Listed are 14 films with (010) faces and their ionisation energy, band gap and surface energy. The calculations used PBEsol and were carried out in Quantum ESPRESSO.

```
crystal          crystal structure    film  ionisation energy (eV)  band gap (eV)  surface energy (J/m²)
Na2ZnGeO4(010)              C222_1   7.7 Å                    4.91          2.389                    1.1
CsO(010)                      Immm  12.7 Å                    2.32          1.211                    0.2
RbK5Cl6(010)                  C2/m   6.7 Å                    5.68          4.134                    0.3
SiGeO4(010)                     Pc  15.3 Å                    6.76          1.645                    1.7
ScInN2(010)                   Pmmn   4.6 Å                    4.18          1.313                    1.0
TaNbO5(010)                     Cm   9.6 Å                    6.19          2.117                    0.8
LaYO3(010)                  P2_1/m   3.8 Å                    4.67          3.226                    1.0
Na3In2CoO6(010)               C2/m   9.4 Å                    3.65          0.441                    1.3
CaH2(010)                     Pnma   7.1 Å                    4.35          2.957                    0.8
Al2GaInP4(010)                  Cm   3.9 Å                    5.79          1.970                    0.7
Ag2GeS3(010)                Cmc2_1  10.4 Å                    5.58          0.951                    0.3
MgZn2CdTe4(010)                 Cm   6.6 Å                    5.33          1.661                    0.3
In2SbAs(010)                    Cm  20.1 Å                    4.65          0.301                    0.5
Y2Si2O7(010)                P2_1/c   5.4 Å                    6.24          3.755                    1.1
```

Knowing the ionisation energy of a crystal here says little about its surface energy. The mean surface energy is 1.0 J/m² for the 7 crystals that contain oxygen and 0.6 J/m² for all others. At one end of the surface energy column stands SiGeO4(010) with 1.7 J/m². At the other end stands CsO(010) with 0.2 J/m².